For 9 crystals of space group R3c we collect here the lattice parameter a and band gap, obtained from calculations with WC in GPAW.

| crystal | a (Å) | band gap (eV) |
|---|---|---|
| AlInS3 | 6.301 | 1.557 |
| NaNbO3 | 5.488 | 2.843 |
| ScGaO3 | 5.188 | 3.752 |
| ScAlO3 | 5.072 | 4.742 |
| SiPbS3 | 6.600 | 1.320 |
| ZnGeO3 | 5.037 | 1.571 |
| NaTaO3 | 5.506 | 2.694 |
| AlGaO3 | 4.920 | 3.682 |
| HfZnO3 | 5.278 | 3.522 |

The lattice parameter a spans a range from 4.920 Å for AlGaO3 to 6.600 Å for SiPbS3. There is a general tendency for the band gap to be smaller where the lattice parameter a is larger.

Compare HfZnO3 with ZnGeO3. Although HfZnO3 has the larger lattice parameter a (5.278 Å versus 5.037 Å), its band gap of 3.522 eV is larger than that of ZnGeO3, which is 1.571 eV. Although ScAlO3 and ZnGeO3 share nearly the same lattice parameter a (5.072 Å versus 5.037 Å), they differ clearly in band gap, at 4.742 eV and 1.571 eV.